## Band gaps in a set of crystals that contain germanium

The 8 crystals that contain germanium in the table below are compared by their band gaps, which were computed with Quantum ESPRESSO at the rev-vdW-DF2 level. Before these calculations, the structures of the crystals had been relaxed with a different method, PBE. The mean atomic mass is included for comparison, and it is obtained from the chemical formula rather than from the calculations.

| crystal | structure | band gap (eV) | mean atomic mass (u) |
|---|---|---|---|
| Si2GeO6 | C2 | 4.5 | 25 |
| SiGe5N8 | Pm | 2.2 | 36 |
| Si2Ge | I-4m2 | 0.6 | 43 |
| ZnGeAsP | I2_12_12_1 | 0.4 | 61 |
| Pd6Si2Ge | P-6 | 0.0 | 85 |
| SiGe5Sb8 | Pm | 0.0 | 98 |
| WSiGe | I4mm | 0.0 | 95 |
| PdW3Si3Ge2 | Fmm2 | 0.0 | 99 |

The band gap and the mean atomic mass appear to be inversely linked, since a larger band gap generally comes with a lower mean atomic mass in this set.